Calculated formation energy and mean nearest-neighbour distance of crystals that contain cadmium

This table covers 8 crystals that contain cadmium. For each it gives formation energy and mean nearest-neighbour distance, as calculated with PBEsol using Quantum ESPRESSO.

| crystal | formation energy (eV/atom) | mean nearest-neighbour distance (Å) |
|---|---|---|
| Cs2CdPbF6 (R-3m) | −2.477 | 2.4623 |
| Mg2ZnCdO4 (P4mm) | −1.920 | 2.0953 |
| MgZnCdS3 (C222_1) | −0.946 | 2.4010 |
| Cr2CdS4 (spinel) | −0.716 | 2.4010 |
| Zn2Cd3S5 (Cm) | −0.694 | 2.4012 |
| CdPbS2 (Pmn2_1) | −0.498 | 2.6906 |
| CdPbS2 (P4/mmm) | −0.487 | 2.8300 |
| Cd3TeSe2 (P3m1) | −0.478 | 2.6629 |

The formation energy is highest for Cd3TeSe2 (−0.478 eV/atom) and lowest for Cs2CdPbF6 (−2.477 eV/atom). Crystals with a larger mean nearest-neighbour distance mostly have a higher formation energy too. Compare Cs2CdPbF6 and Cr2CdS4. The mean nearest-neighbour distance is larger for Cs2CdPbF6 (2.4623 Å) than for Cr2CdS4 (2.4010 Å). The formation energy is lower for Cs2CdPbF6 (−2.477 eV/atom) than for Cr2CdS4 (−0.716 eV/atom). The 5 crystals that contain sulfur have a mean formation energy of −0.668 eV/atom. The rest average −1.625 eV/atom. Whether every crystal here can be made is not shown by such calculations. Some exist only on paper.